### Computed change in volume per atom, distance to the site's neighbours and substitution energy of point defects in crystals that contain iridium

The values of change in volume per atom, distance to the site's neighbours and substitution energy in the table come from MACE-MPA-0 calculations in MACE on 11 point defects in crystals that contain iridium.

| crystal | crystal structure | defect | change in volume (%) | mean distance to neighbours (Å) | substitution energy (eV) |
|---|---|---|---|---|---|
| Ir | fcc | Ge-doped, cell of 27 atoms | 0.2 | 2.729 | 0.474 |
| ScIr2 | cubic Laves | Lu-doped, cell of 24 atoms | 0.7 | 3.119 | −0.293 |
| AlIr | CsCl type | Zn-doped, cell of 32 atoms | 0.1 | 2.633 | 1.182 |
| IrSn2 | fluorite | Cd-doped, cell of 24 atoms | −0.1 | 2.851 | 0.569 |
| Al4NiPtIrRu | Pmmm | Au-doped, cell of 32 atoms | 0.6 | 2.829 | 1.449 |
| InIr3 | Cu3Au type | Cd-doped, cell of 32 atoms | −0.3 | 2.800 | 0.890 |
| LaIrGe | I4_1md | Pb-doped, cell of 30 atoms | 2.2 | 2.757 | 0.935 |
| AlInIr6 | P4/mmm | Au-doped, cell of 32 atoms | 0.6 | 2.862 | −0.055 |
| IrO2 | P4_2/mnm | S-doped, cell of 24 atoms | 3.7 | 2.129 | 2.065 |
| IrRuO4 | P-42_1m | Bi-doped, cell of 24 atoms | 4.8 | 2.201 | 0.868 |
| LaIn5Ir | P4/mmm | Al-doped, cell of 28 atoms | −1.0 | 3.292 | 0.295 |

Crystals with a higher substitution energy mostly have a smaller distance to the site's neighbours. Au-doped Al4NiPtIrRu and Bi-doped IrRuO4 run against this tendency: Au-doped Al4NiPtIrRu has the higher substitution energy of the two (1.449 eV against 0.868 eV), yet its distance to the site's neighbours, 2.829 Å, is larger than that of Bi-doped IrRuO4, 2.201 Å. Another exception involves Cd-doped InIr3 and Ge-doped Ir. Although the substitution energy of Cd-doped InIr3 is higher (0.890 eV against 0.474 eV), the distance to the site's neighbours of Cd-doped InIr3 is larger than that of Ge-doped Ir (2.800 Å against 2.729 Å). The substitution energy reaches its maximum for S-doped IrO2 (2.065 eV) and its minimum for Lu-doped ScIr2 (−0.293 eV). All defects here carry no charge. Their energies assume that atoms are exchanged with the pure elements.